**Table of density and volume per atom for crystals that contain cadmium**

Here are 20 crystals that contain cadmium with their density and volume per atom. The values were calculated with CHGNet 0.3.0+D3(BJ), using the chgnet package. I should add that the mean atomic mass was not calculated in the runs. You get it from the formula alone.

\begin{tabular}{lrrrr}
\hline
crystal & structure & density (g/cm³) & volume per atom (Å³) & mean atomic mass (u) \\
\hline
CdI2 & P3m1 & 5.666 & 35.774 & 122 \\
CdTe & zinc blende & 5.749 & 34.664 & 120 \\
ZnCd4Te5 & Imm2 & 5.762 & 33.228 & 115 \\
CdCu2SnTe4 & I-42m & 6.072 & 29.690 & 109 \\
CdBr2 & R-3m & 5.092 & 29.590 & 91 \\
Cd3Hg2S5 & I-4m2 & 5.841 & 25.552 & 90 \\
Cd4TeS3 & P-43m & 5.085 & 27.489 & 84 \\
Cd7HgS8 & Cm & 5.082 & 25.402 & 78 \\
Zn3Cd2Te2S3 & R3m & 5.147 & 24.916 & 77 \\
CdS & zinc blende & 4.740 & 25.308 & 72 \\
CdS & wurtzite & 4.740 & 25.305 & 72 \\
CdSnO2 & P4mm & 6.905 & 15.819 & 66 \\
MnCd2S3 & Imm2 & 4.423 & 23.523 & 63 \\
CdZnS2 & P3m1 & 4.535 & 22.146 & 60 \\
CdS2 & Pa-3 & 4.747 & 20.585 & 59 \\
RbCdF3 & cubic perovskite & 4.725 & 17.915 & 51 \\
Zn5CdO6 & Cm & 5.783 & 12.809 & 45 \\
KCdF3 & cubic perovskite & 3.973 & 17.428 & 42 \\
MgZn2CdO4 & Amm2 & 5.012 & 13.729 & 41 \\
Mg2CdN2 & P-3m1 & 5.033 & 12.474 & 38 \\
\hline
\end{tabular}

CdI2 has the largest volume per atom in the table, at 35.774 Å³. The smallest volume per atom belongs to Mg2CdN2, at 12.474 Å³. As a rough guide, the crystals whose mean atomic mass is higher are mostly also the ones whose volume per atom is larger.

An example that does not fit is CdSnO2, whose mean atomic mass of 66 u is higher than the 59 u of CdS2, while its volume per atom, at 15.819 Å³, is smaller than the 20.585 Å³ of CdS2. The 3 crystals that contain oxygen have a mean volume per atom of 14.119 Å³, the others one of 25.352 Å³.